# Lattice parameter a and lattice parameter b of crystals of space group Imma that contain fluorine

For 9 crystals of space group Imma that contain fluorine, we calculated the lattice parameter a and lattice parameter b with PBE+U, using VASP 6.6.1. The results are collected in the table below.

| crystal | a (Å) | b (Å) |
|---|---|---|
| K2FeCoF7 | 7.64 | 10.77 |
| LiCdNi2F7 | 7.15 | 7.34 |
| K2CaFeF7 | 7.95 | 11.21 |
| Li2MnCdF7 | 7.73 | 10.52 |
| CsVInF5 | 6.50 | 8.04 |
| Na2FeCoF7 | 7.33 | 10.47 |
| KMn2CdF7 | 7.55 | 7.86 |
| RbCoRhF6 | 7.37 | 7.43 |
| Li2FeCoF7 | 7.38 | 10.41 |

Among these crystals, K2CaFeF7 has the largest lattice parameter b, 11.21 Å, and LiCdNi2F7 the smallest, 7.34 Å. As a rule, though not without exceptions, the crystals with the larger lattice parameters b also show the larger lattice parameters a.

Compared with KMn2CdF7, Na2FeCoF7 has a larger lattice parameter b (10.47 Å versus 7.86 Å) but a lattice parameter a that is smaller (7.33 Å versus 7.55 Å), contrary to the general tendency. In the series Li2FeCoF7 10.41 Å, Na2FeCoF7 10.47 Å, K2FeCoF7 10.77 Å, only one element changes, moving down a group of the periodic table, and the lattice parameter b rises at each step.